Calculations with PBEsol in VASP 6.6.1 gave the lattice parameter c and bulk modulus of the 9 crystals of space group P-42m shown below.

| crystal | c (Å) | bulk modulus (GPa) |
|---|---|---|
| ZnIn2S4 | 5.360 | 42.67 |
| Cd4Te2SeS | 6.208 | 48.18 |
| Ga4SbAs2P | 5.715 | 66.51 |
| Ga4SbAsP2 | 5.670 | 70.64 |
| Si5GeSn2 | 5.765 | 72.61 |
| Al2GaInP4 | 5.542 | 80.73 |
| Ga4AsPN2 | 5.014 | 111.28 |
| Si5GeC2 | 5.053 | 126.61 |
| Al2GaInN4 | 4.546 | 179.31 |

A higher bulk modulus generally goes with a smaller lattice parameter c. Compare Si5GeSn2 and ZnIn2S4. The bulk modulus is higher for Si5GeSn2 (72.61 GPa) than for ZnIn2S4 (42.67 GPa), while the lattice parameter c is larger for Si5GeSn2 (5.765 Å) than for ZnIn2S4 (5.360 Å). No crystal in the table exceeds the bulk modulus of Al2GaInN4, which is 179.31 GPa. None falls below that of ZnIn2S4, which is 42.67 GPa.